### Calculated elastic constant C11 and maximum zone-centre phonon frequency without LO shift of crystals that contain tellurium

The elastic constant C11 and maximum zone-centre phonon frequency without LO shift shown below were not measured but calculated, with Stillinger-Weber in LAMMPS, for 12 crystals that contain tellurium.

```
crystal	structure	C11 (GPa)	max. phonon at Γ, no LO shift (cm⁻¹)
HgTe	wurtzite	62.7	170.8
CdHg2Te3	P3m1	66.0	197.8
Cd4Te3Se	P-43m	68.2	228.0
Hg6Te3SeS2	P31m	69.3	325.0
ZnCd3Te2Se2	P3m1	83.5	270.1
Zn2CdTe2Se	P3m1	83.8	300.8
Zn6Te5Se	P31m	94.7	304.8
Zn3TeSe2	I-4m2	132.2	323.6
Zn4TeSe3	R3m	140.7	327.1
Zn5TeSe2S2	I-4m2	143.5	443.1
Zn5HgTe3S3	P3m1	148.5	412.9
Zn5Te2SeS2	R3m	170.9	439.8
```

Reading down the column, we find that the elastic constant C11 is highest for Zn5Te2SeS2, at 170.9 GPa, and lowest for HgTe, at 62.7 GPa. As a rule of thumb for this table, a higher elastic constant C11 mostly comes with a higher maximum zone-centre phonon frequency without LO shift, even if not every pair of crystals follows it. We should not expect the rule to hold for every pair. For Zn2CdTe2Se and Hg6Te3SeS2, the elastic constant C11 values are 83.8 GPa and 69.3 GPa, so Zn2CdTe2Se has the higher one, but the maximum zone-centre phonon frequency without LO shift values are 300.8 cm⁻¹ and 325.0 cm⁻¹, and the maximum zone-centre phonon frequency without LO shift of Zn2CdTe2Se is lower. Averaged over the 8 crystals that contain zinc, the elastic constant C11 is 124.7 GPa. For all the other crystals, the average is 66.5 GPa.